# Comparison of crystals that contain tantalum by mean nearest-neighbour distance, density of states near the Fermi level and formation energy

Below are the mean nearest-neighbour distance, density of states near the Fermi level and formation energy of 12 crystals that contain tantalum, obtained from r2SCAN calculations in VASP.

| crystal | mean nearest-neighbour distance (Å) | DOS within 0.2 eV of the Fermi level (states/eV per atom) | formation energy (eV/atom) |
|---|---|---|---|
| TaPd (P4/mmm) | 2.8010 | 0.725 | −0.278 |
| TaMo2 (Fmmm) | 2.7197 | 0.495 | −0.090 |
| Ti2TaAl6 (C222) | 2.7073 | 0.992 | −0.124 |
| Ta5Ag3 (C2/m) | 2.6968 | 0.805 | 0.430 |
| TaCo3Ru3Mo (P4mm) | 2.5850 | 0.777 | −0.002 |
| Ta3Si5Ge (C2) | 2.5655 | 0.311 | −0.393 |
| TaSiGe (F222) | 2.5621 | 0.240 | −0.258 |
| TiTaVGe3 (Imm2) | 2.5393 | 0.743 | −0.136 |
| HfTaNbC3 (Imm2) | 2.2491 | 0.278 | −0.894 |
| Zr2TaN3 (I4/mmm) | 2.2320 | 0.351 | −1.642 |
| Ta2MoN3 (P-6m2) | 2.2100 | 0.376 | −1.010 |
| TaAl2N3O (Immm) | 1.8473 | 0.186 | −0.609 |

Among these crystals, the formation energy is highest for Ta5Ag3 (0.430 eV/atom) and lowest for Zr2TaN3 (−1.642 eV/atom). Crystals with a larger mean nearest-neighbour distance tend to have a higher formation energy as well. Compared with TaCo3Ru3Mo, TaPd has a larger mean nearest-neighbour distance (2.8010 Å against 2.5850 Å) but a lower formation energy (−0.278 eV/atom against −0.002 eV/atom), contrary to the trend. A mean formation energy of −1.087 eV/atom is found for the 3 crystals that contain nitrogen, compared with −0.194 eV/atom for all others.